**Table of minimum direct gap and effective electron mass for crystals of two elements**

All 10 crystals of two elements in the table were run through VASP 6.6.1 with rev-vdW-DF2 to obtain their minimum direct gap and effective electron mass. Before these calculations, all crystal structures had been relaxed with r2SCAN.

| crystal | structure | minimum direct gap (eV) | electron mass (mₑ) |
|---|---|---|---|
| HfO2 | Pca2_1 | 4.609 | 1.82 |
| CO2 | P6_222 | 6.455 | 1.21 |
| PbCl2 | Pnma | 3.910 | 0.94 |
| AcCl3 | P6_3/m | 5.057 | 0.90 |
| AcBr3 | P6_3/m | 4.053 | 0.81 |
| AcI3 | P6_3/m | 2.846 | 0.74 |
| SiO2 | P6_222 | 5.717 | 0.53 |
| GeO2 | P6_222 | 3.405 | 0.39 |
| SnO2 | P6_222 | 2.001 | 0.35 |
| PbS | rock salt | 0.401 | 0.15 |

Set side by side, effective electron mass and minimum direct gap mostly move in the same direction, a larger effective electron mass going with a larger minimum direct gap. An exception is PbCl2 against SiO2. Its effective electron mass is larger (0.94 mₑ against 0.53 mₑ), yet its minimum direct gap is smaller (3.910 eV against 5.717 eV). The largest minimum direct gap in the table belongs to CO2 (6.455 eV), the smallest minimum direct gap to PbS (0.401 eV).